## Computed ionisation energy, band gap and electron affinity of films with (0001) faces

For 9 films with (0001) faces, the ionisation energy, band gap and electron affinity given here come from HSE06@PBE calculations run in GPAW. All crystal structures are those relaxed with PBE before the present runs.

| crystal | crystal structure | film | ionisation energy (eV) | band gap (eV) | electron affinity (eV) |
|---|---|---|---|---|---|
| K3P(0001) | P6_3/mmc | 10.1 Å | 2.5 | 0.803 | 1.733 |
| SrCdPbP2(0001) | – | 15 Å, Pb at the surface | 3.8 | 0.827 | 2.959 |
| YGa3O6(0001) | – | 9 Å, Y at the surface | 3.9 | 2.934 | 0.977 |
| Si(0001) | P6_3/mmc | 6.4 Å, H-capped | 5.1 | 1.846 | 3.270 |
| GaP(0001) | R-3m | 6.4 Å | 5.3 | 2.509 | 2.810 |
| Rh2S3(0001) | – | 8 Å, Rh at the surface | 5.6 | 0.646 | 4.973 |
| Te(0001) | P3_121 | 6.0 Å | 5.8 | 0.667 | 5.150 |
| Rh2O3(0001) | R-3c | 9.3 Å | 6.0 | 1.646 | 4.371 |
| Mg3Zn2O5(0001) | – | 11 Å, Zn at the surface | 7.2 | 3.625 | 3.572 |

As a rule, though not strictly, electron affinities and ionisation energies rise together in this table. The tendency does not hold for Rh2S3(0001) and Mg3Zn2O5(0001). With a larger electron affinity (4.973 eV against 3.572 eV), Rh2S3(0001) still has a lower ionisation energy (5.6 eV against 7.2 eV).